Calculated band gaps for crystals that contain phosphorus

The following table covers 15 crystals that contain phosphorus and gives their band gaps as calculated with PBEsol in Quantum ESPRESSO 7.5. The crystal structures come from an earlier relaxation with r2SCAN. The mean atomic mass does not come from the calculations. It follows directly from the formula.

```
crystal     structure  mean atomic mass (u)  band gap (eV)
In2PTe           Imma                 97.05           0.00
TaWMo2P4         Pmm2                 85.07           0.00
TaNb2P3          Fdd2                 76.61           0.00
Li2AgP       P6_3/mmc                 38.18           0.00
In4SbP2N        P-4m2                 82.12           0.00
Ga4SbP2N        P-4m2                 59.58           0.00
AlIn3P2N2        Cmm2                 57.68           0.00
InP          wurtzite                 72.90           0.56
ZnGeAsP    I2_12_12_1                 60.98           0.73
BaCdPF         P4/nmm                 74.93           1.04
AlInP2            R3m                 50.94           1.17
GaP          wurtzite                 50.35           1.28
Al2InP3          Pmm2                 43.62           1.38
B6P              R-3m                 13.69           2.41
BPO4              I-4                 17.63           7.51
```

Crystals with a higher mean atomic mass mostly have a smaller band gap. The trend fails for BaCdPF against Li2AgP: BaCdPF leads in mean atomic mass (74.93 u against 38.18 u), but its band gap is larger (1.04 eV against 0.00 eV).

Calculations of this kind do not show whether all of these crystals can be made, and some of them exist only on paper.